**Films that contain carbon: density of states near the Fermi level and work function**

The table below lists the density of states near the Fermi level and work function of 9 films that contain carbon. All values were calculated with r2SCAN+rVV10 using VASP. Before these calculations, the structures had been relaxed with another method, r2SCAN.

\begin{tabular}{lrrrr}
\hline
crystal & crystal structure & film & DOS within 0.2 eV of the Fermi level (states/eV per atom) & work function (eV) \\
\hline
MoSiC2(11-20) & P3m1 & 4.6 Å & 0.44 & 4.7 \\
Ta2NbCN2(010) & Amm2 & 18.3 Å & 0.32 & 4.6 \\
Si2GeSnC2(100) & I-4m2 & 6.9 Å & 0.22 & 4.6 \\
TaC(110) & zinc blende & 10.2 Å & 0.35 & 4.1 \\
SnC(11-20) & R-3m & 5.3 Å & 0.34 & 4.0 \\
NbVCO(11-20) & R3m & 9.1 Å & 0.58 & 3.8 \\
HfTiCN(110) & P4/mmm & 8.8 Å & 0.22 & 3.1 \\
HfTi2CN2(010) & Immm & 8.8 Å & 0.31 & 2.9 \\
Y2C(11-20) & R-3m & 7.1 Å & 0.70 & 2.9 \\
\hline
\end{tabular}

The density of states near the Fermi level and the work function seem to vary independently of each other in this table.